Calculated density of states near the Fermi level and degree of spin polarisation near the Fermi level of crystals that contain iron

For 9 crystals that contain iron, the density of states near the Fermi level and degree of spin polarisation near the Fermi level were calculated with PBE+U using GPAW and are given below. Prior to these calculations, the structures were relaxed with PBEsol. The mean atomic mass is not a result of the calculations but follows from the chemical formula.

```
crystal             DOS within 0.2 eV of the Fermi level (states/eV per atom)  degree of spin polarisation (%)  mean atomic mass (u)
KLaHfFeO6 (F-43m)                                                        0.13                              100                    51
Fe2RuBiO6 (R3)                                                           0.39                               95                    52
CdFeSO (R3m)                                                             0.08                               74                    54
Ba2TaFeO6 (P4/mmm)                                                       0.03                               47                    61
AlFeBi2O6 (C2/m)                                                         0.03                               38                    60
MnFeSO (R3m)                                                             0.45                               38                    40
SrFeCO2 (P4/mmm)                                                         0.20                               34                    37
Sr2FeCuO6 (Fm-3m)                                                        0.48                               32                    39
ScFeO3 (R3m)                                                             0.14                               10                    30
```

A general tendency is observed for the mean atomic mass to fall as the density of states near the Fermi level rises. One departure is seen for MnFeSO, whose density of states near the Fermi level of 0.45 states/eV per atom is higher than the 0.14 states/eV per atom of ScFeO3, while its mean atomic mass of 40 u is higher than the 30 u of ScFeO3.